## Data on crystals that contain sodium: maximum zone-centre phonon frequency without LO shift, density and mean nearest-neighbour distance

For each of 11 crystals that contain sodium, the table gives the maximum zone-centre phonon frequency without LO shift, density and mean nearest-neighbour distance as calculated with SevenNet-0 in SevenNet 0.13.0.

| crystal | structure | max. phonon at Γ, no LO shift (cm⁻¹) | density (g/cm³) | mean nearest-neighbour distance (Å) |
|---|---|---|---|---|
| NaAu2 | cubic Laves | 190.81 | 11.0 | 2.98 |
| NaLaZr2O6 | I-42m | 771.53 | 5.2 | 2.20 |
| Na3LuCdSe4 | P-43m | 209.76 | 4.2 | 2.77 |
| K3NaW2O6 | P-3 | 824.31 | 4.0 | 2.12 |
| Na2HgS2 | I4/mmm | 390.44 | 3.9 | 2.56 |
| Na2TaNbS6 | R3 | 459.20 | 3.8 | 2.39 |
| Na2ZnGeO4 | C222_1 | 736.17 | 3.6 | 1.93 |
| Na2AlGaO4 | Pc | 783.46 | 3.2 | 1.94 |
| NaScF4 | R-3m | 454.95 | 3.1 | 2.15 |
| NaBr | rock salt | 119.36 | 3.1 | 3.02 |
| Na2Mg3P2S | P4/mmm | 377.89 | 2.3 | 2.63 |

The mean nearest-neighbour distance ranges from 1.93 Å for Na2ZnGeO4 to 3.02 Å for NaBr. Crystals with a higher maximum zone-centre phonon frequency without LO shift tend to have a smaller mean nearest-neighbour distance. Compare K3NaW2O6 with Na2ZnGeO4: the maximum zone-centre phonon frequency without LO shift is 824.31 cm⁻¹ for K3NaW2O6 and 736.17 cm⁻¹ for Na2ZnGeO4, so higher for K3NaW2O6, whereas the mean nearest-neighbour distance of K3NaW2O6, 2.12 Å, is larger than that of Na2ZnGeO4, 1.93 Å.